**Computed ionisation energy, surface energy and band gap of selected films with (100) faces that contain nitrogen**

The table lists the ionisation energy, surface energy and band gap of 8 films with (100) faces that contain nitrogen, calculated with PBE in Quantum ESPRESSO.

| crystal | crystal structure | film | ionisation energy (eV) | surface energy (J/m²) | band gap (eV) |
|---|---|---|---|---|---|
| AlNO4(100) | I-4 | 4.6 Å | 7.653 | -0.861 | 3.037 |
| Ga2InN3(100) | Cmc2_1 | 5.0 Å | 5.906 | 1.573 | 1.104 |
| HfNF(100) | Pmn2_1 | 5.0 Å | 5.845 | 1.796 | 2.175 |
| GaAlN2(100) | Pca2_1 | 11.0 Å | 5.647 | 1.857 | 2.076 |
| MgGeN2(100) | Pna2_1 | 5.6 Å | 4.925 | 1.470 | 1.449 |
| Sc4InN5(100) | I4/m | 3.6 Å | 3.900 | 1.317 | 0.911 |
| YSc2InN4(100) | I-4m2 | 11.7 Å | 3.731 | 0.904 | 0.880 |
| Sc5AlN6(100) | C2/m | 13.4 Å | 3.347 | 1.050 | 0.162 |

The largest band gap is found for AlNO4(100), the smallest band gap for Sc5AlN6(100). A higher ionisation energy is mostly accompanied by a larger band gap.

Compared with GaAlN2(100), Ga2InN3(100) has a higher ionisation energy (5.906 eV against 5.647 eV), while its band gap is smaller (1.104 eV against 2.076 eV). Crystals that contain scandium (3 in total) show a mean band gap of 0.651 eV, compared with 1.968 eV for the others.